### Computed minimum optical phonon frequency and volume per atom of crystals of space group R3m

The values in the table were obtained from PBE+D3(BJ) calculations in VASP and cover the minimum optical phonon frequency and volume per atom of 12 crystals of space group R3m.

```
crystal,min. optical phonon at Γ (cm⁻¹),volume per atom (Å³)
ZnSiN2,164,10.5
MgSiN2,201,10.8
NbSbN2Cl2,84,17.3
LiBSe2,61,17.6
NbBiC2,66,18.3
AlInPCl,-35,22.8
Al2SeS,74,22.9
ScBiTe2S,40,27.5
BiAsTe2Se,47,28.4
Mg2PI,50,29.0
InAlSb2,37,31.9
Hg2AsBr,15,32.0
```

The volume per atom ranged from 10.5 Å³ for ZnSiN2 to 32.0 Å³ for Hg2AsBr, so these two crystals had the smallest and the largest volume per atom in the set. The volume per atom and the minimum optical phonon frequency mostly ran in opposite directions: crystals with a larger volume per atom generally showed a lower minimum optical phonon frequency.

The tendency did not hold for Mg2PI and AlInPCl. Although the volume per atom of Mg2PI was larger (29.0 Å³, compared with 22.8 Å³), its minimum optical phonon frequency came out higher (50 cm⁻¹, compared with -35 cm⁻¹). Averaged over the 3 crystals that contain nitrogen, the volume per atom was 12.9 Å³. For the other crystals, the mean was 25.6 Å³.

In the table of phonon frequencies, negative values were used to mark imaginary frequencies. Any structure with such a value was taken to be unstable in the form given.